Calculations with GFN1-xTB in tblite 0.8.0 were carried out for 15 single layers, and the resulting band gap and in-plane Young's modulus are tabulated below.

```json
[
  {"crystal": "B6PN5", "band gap (eV)": 2.84, "in-plane Young's modulus (N/m)": 219},
  {"crystal": "Si3GeC4", "band gap (eV)": 2.70, "in-plane Young's modulus (N/m)": 122},
  {"crystal": "GeSiC2", "band gap (eV)": 2.55, "in-plane Young's modulus (N/m)": 119},
  {"crystal": "SiGe3C4", "band gap (eV)": 2.54, "in-plane Young's modulus (N/m)": 118},
  {"crystal": "Mo3SeS5", "band gap (eV)": 1.27, "in-plane Young's modulus (N/m)": 78},
  {"crystal": "ZrSe2", "band gap (eV)": 0.68, "in-plane Young's modulus (N/m)": 45},
  {"crystal": "Zr3SnS8", "band gap (eV)": 0.53, "in-plane Young's modulus (N/m)": 50},
  {"crystal": "BAs", "band gap (eV)": 0.47, "in-plane Young's modulus (N/m)": 121},
  {"crystal": "ZrW2MoSe8", "band gap (eV)": 0.23, "in-plane Young's modulus (N/m)": 67},
  {"crystal": "ZrWSe4", "band gap (eV)": 0.22, "in-plane Young's modulus (N/m)": 56},
  {"crystal": "NbSeS", "band gap (eV)": 0.00, "in-plane Young's modulus (N/m)": 38},
  {"crystal": "Nb2SeS3", "band gap (eV)": 0.00, "in-plane Young's modulus (N/m)": 45},
  {"crystal": "Nb2Se3S", "band gap (eV)": 0.00, "in-plane Young's modulus (N/m)": 26},
  {"crystal": "Si7C", "band gap (eV)": 0.00, "in-plane Young's modulus (N/m)": 58},
  {"crystal": "Nb3Se2S4", "band gap (eV)": 0.00, "in-plane Young's modulus (N/m)": 43}
]
```

If the crystals are compared pairwise, the one with the higher in-plane Young's modulus mostly also has the larger band gap. If Si7C is compared with ZrSe2, the tendency is seen to be reversed. The in-plane Young's modulus of Si7C (58 N/m) is higher than that of ZrSe2 (45 N/m), whereas its band gap (0.00 eV) is smaller than that of ZrSe2 (0.68 eV). The same is observed for BAs relative to Mo3SeS5: with 121 N/m against 78 N/m, the in-plane Young's modulus of BAs is higher, and yet its band gap is smaller, at 0.47 eV compared with 1.27 eV. If the crystals that contain germanium are taken separately, 3 in number, their mean band gap is found to be 2.60 eV, compared with 0.52 eV for the remainder.